## The elastic constant C12 and maximum zone-centre phonon frequency without LO shift of crystals that contain boron from calculation

Using UPET 0.3.1, I obtained the elastic constant C12 and maximum zone-centre phonon frequency without LO shift of 13 crystals that contain boron at the PET-OMAD-S level. These calculated values are listed in the table. The calculations do not indicate which of these crystals can be synthesized, and some of them are purely hypothetical.

| crystal | structure | C12 (GPa) | max. phonon at Γ, no LO shift (cm⁻¹) |
|---|---|---|---|
| GaB2SbN2 | P3m1 | 782 | 1066 |
| InB3N4 | P-43m | 185 | 994 |
| Al2InB3N6 | P3m1 | 178 | 1216 |
| ScAlB2N4 | R3m | 160 | 1111 |
| NaBS2 | R3m | 96 | 930 |
| CuBS2 | I-42d | 95 | 651 |
| Ti2GaB | P6_3/mmc | 83 | 600 |
| InBSbN | R3m | 62 | 897 |
| InB3P4 | P-4m2 | 53 | 747 |
| TiB | rock salt | 52 | 545 |
| In4B2Sb3P3 | P3m1 | 43 | 665 |
| Al2InBSb4 | P3m1 | 37 | 514 |
| InB2Sb3 | P3m1 | 34 | 609 |

Of the crystals in the table, Al2InB3N6 has the highest maximum zone-centre phonon frequency without LO shift, 1216 cm⁻¹, and Al2InBSb4 has the lowest, 514 cm⁻¹. On the whole, the maximum zone-centre phonon frequency without LO shift rises with the elastic constant C12: where the elastic constant C12 is higher, the maximum zone-centre phonon frequency without LO shift is mostly higher too. An exception is Ti2GaB: its elastic constant C12 of 83 GPa is higher than that of In4B2Sb3P3 (43 GPa), but its maximum zone-centre phonon frequency without LO shift is lower, 600 cm⁻¹ compared with 665 cm⁻¹. Of the crystals in the table, 5 contain nitrogen. Their maximum zone-centre phonon frequency without LO shift averages 1057 cm⁻¹, against 658 cm⁻¹ for all others.